Below are the work function, mean nearest-neighbour distance and density of states near the Fermi level of 11 films that contain cadmium, obtained from PBEsol calculations in VASP.

```
crystal          crystal structure                     film  work function (eV)  mean nearest-neighbour distance (Å)  DOS within 0.2 eV of the Fermi level (states/eV per atom)
CdSnTe2(11-20)                R-3m                    6.5 Å                 4.6                                2.908                                                      0.337
CdAg3(100)                    Pnnm                   10.0 Å                 4.5                                2.852                                                      0.396
CdAgSb(110)           half-Heusler                    9.3 Å                 4.4                                2.802                                                      0.298
CdPtPb(110)                      –   9 Å, Cd at the surface                 4.3                                2.757                                                      0.466
Nb3Cd2(001)                      –   8 Å, Cd at the surface                 4.2                                2.862                                                      0.914
LiCd(111)                        –   8 Å, Cd at the surface                 4.1                                2.796                                                      0.428
Sc2CdPd2Sb(110)                  –   9 Å, Cd at the surface                 4.0                                2.660                                                      0.536
CdPb(11-20)                   R-3m                   10.1 Å                 3.9                                3.045                                                      0.529
Mg3Cd(111)                       –  13 Å, Cd at the surface                 3.9                                3.103                                                      0.464
CsCd2(110)                       –   8 Å, Cd at the surface                 3.0                                3.617                                                      0.916
Li2ZnCd(111)                     –   8 Å, Zn at the surface                 2.8                                2.708                                                      0.476
```

Crystals with a larger work function tend to have a lower density of states near the Fermi level. The trend does not hold for Nb3Cd2(001) relative to Mg3Cd(111). The work function is larger for Nb3Cd2(001) (4.2 eV) than for Mg3Cd(111) (3.9 eV), while the density of states near the Fermi level is higher for Nb3Cd2(001) (0.914 states/eV per atom) than for Mg3Cd(111) (0.464 states/eV per atom).